This section reports calculated distance to the site's neighbours and change in volume per atom for 9 point defects in crystals that contain molybdenum. All values come from PET-OMAD-S calculations carried out in UPET.

| crystal | crystal structure | defect | mean distance to neighbours (Å) | change in volume (%) |
|---|---|---|---|---|
| WMoC | P2_12_12 | 12.5% P | 2.29 | 3.7 |
| WMoC2 | P-3m1 | 25% In | 2.31 | 3.5 |
| WMoSi3Ge | P4mm | Pb-doped, cell of 24 atoms | 2.77 | 3.2 |
| NbMo | CsCl type | 12.5% Hf | 2.80 | 0.9 |
| W3MoSi8 | Cmmm | Al-doped, cell of 24 atoms | 2.63 | 0.7 |
| IrMo3 | P4_2/mmc | W-doped, −1.2% biaxial strain in the (001) plane, cell of 32 atoms | 2.85 | 0.1 |
| GaMo2C | P6_3/mmc | 12.5% N | 2.10 | -0.2 |
| WMo2Si6 | C222 | Re-doped, cell of 36 atoms | 2.61 | -0.3 |
| PtMo3 | Pm-3n | Cu-doped, cell of 32 atoms | 2.72 | -0.7 |

The change in volume per atom and the distance to the site's neighbours do not appear to be related in any consistent way here. Splitting the table, the 5 entries that contain tungsten average 2.2 % in change in volume per atom, compared with 0.0 % for the others. Of the crystals listed, WMoC with 12.5% P has the largest change in volume per atom, at 3.7 %, and Cu-doped PtMo3 the smallest change in volume per atom, at -0.7 %.